For 10 crystals that contain antimony, the minimum direct gaps are given in the following table. The values were obtained from calculations with HSE06 in PySCF. Before these calculations, the crystal structures had been relaxed with LDA. Unlike the other values, the mean atomic mass is not a calculated result. It is taken from the formula.

| crystal | minimum direct gap (eV) | mean atomic mass (u) |
|---|---|---|
| CuSbI4 (P2/m) | 0.9 | 115.5 |
| GaInSbAs (P3m1) | 0.4 | 95.3 |
| CuSbCl4 (P2/m) | 1.8 | 54.5 |
| AlGaSbAs (P3m1) | 0.9 | 73.3 |
| In4SbP3 (P-43m) | 0.6 | 84.2 |
| CuSbBr4 (P2/m) | 1.4 | 84.2 |
| InSb (zinc blende) | 0.4 | 118.3 |
| In2SbAs (P-4m2) | 0.2 | 106.6 |
| Al3SbP2 (P3m1) | 1.5 | 44.1 |
| In2SbP (P-4m2) | 0.5 | 95.6 |

When the crystals are compared in pairs, the one with the larger minimum direct gap usually has the lower mean atomic mass. Not all crystals follow the trend, as CuSbI4 and GaInSbAs show. The minimum direct gap is larger for CuSbI4 (0.9 eV versus 0.4 eV), but the mean atomic mass of CuSbI4, 115.5 u, is higher than that of GaInSbAs, 95.3 u. The smallest minimum direct gap in this set, 0.2 eV, belongs to In2SbAs, and the largest minimum direct gap, 1.8 eV, belongs to CuSbCl4.